### Calculated electron affinity and mean nearest-neighbour distance of films that contain nitrogen

We calculated the electron affinity and mean nearest-neighbour distance of 15 films that contain nitrogen with r2SCAN, using the unnamed plane-wave code, and the results are listed below.

```
crystal         crystal structure    film  electron affinity (eV)  mean nearest-neighbour distance (Å)
GaInAsN(11-20)                R3m   3.8 Å                     3.6                               2.0381
YSc4N5(100)                  C2/m  14.1 Å                     3.3                               2.1496
GaAlN2(11-20)                P3m1   7.9 Å                     3.3                               1.8554
AlBPN(11-20)                 P3m1   6.3 Å                     3.2                               1.6921
Sc5AlN6(100)                 C2/m  13.2 Å                     2.9                               2.1497
Sc4AlN5(100)                 I4/m  13.9 Å                     2.9                               2.0980
Y3In2N5(11-20)               R-3m   3.4 Å                     2.8                               2.1410
Al5GaN6(10-10)               P31m   9.4 Å                     2.6                               1.8422
AlN(10-10)               wurtzite  10.8 Å                     2.6                               1.8343
YAl2N3(100)                P2_1/m  11.1 Å                     2.6                               1.9477
YCN(010)                     C2/m   9.3 Å                     2.4                               1.6649
Lu2YN3(010)                  Immm   4.8 Å                     2.0                               2.2347
ScAlN2(110)                P4/mmm   8.6 Å                     1.9                               2.0645
Y3AlN4(11-20)                R-3m   6.7 Å                     1.7                               2.0889
AcN(10-10)               wurtzite  14.7 Å                     1.6                               2.4579
```

Among these crystals, GaInAsN(11-20) has the largest electron affinity (3.6 eV) and AcN(10-10) the smallest (1.6 eV). Sorting by electron affinity does not bring any clear order into mean nearest-neighbour distance for this set. Taking only the 3 crystals that contain gallium, the mean electron affinity comes to 3.2 eV. The rest of the table gives 2.5 eV.